For 10 crystals that contain oxygen, the formation energy and band gap on the k-point mesh were calculated with PBE+U in VASP 6.6.1, and the results are collected below. Zero stands for any gap under 0.1 eV.

```
crystal      structure  formation energy (eV/atom)  gap on the k-point mesh (eV)
Na4Cr2Tl2O7       P2/c                      -1.710                           1.6
Ba3SmV2O8         Amm2                      -3.038                           1.2
Eu2HfTiO6        Fm-3m                      -3.638                           0.9
Cs2MnO3           Cmce                      -1.780                           0.8
SrNd3Ni2O8        Amm2                      -2.831                           0.6
Ba3MnIr2O9    P6_3/mmc                      -2.215                           0.0
V8Mn2O15F5        Amm2                      -2.569                           0.0
Ba3VMnO7          I4mm                      -2.756                           0.0
V4Mn3TlO12        Im-3                      -2.136                           0.0
BaSr2Ni6O12        P-6                      -1.526                           0.0
```

Among these crystals, Eu2HfTiO6 has the lowest formation energy, -3.638 eV/atom, and BaSr2Ni6O12 the highest, -1.526 eV/atom. The band gap on the k-point mesh does not follow the formation energy in any clear way here.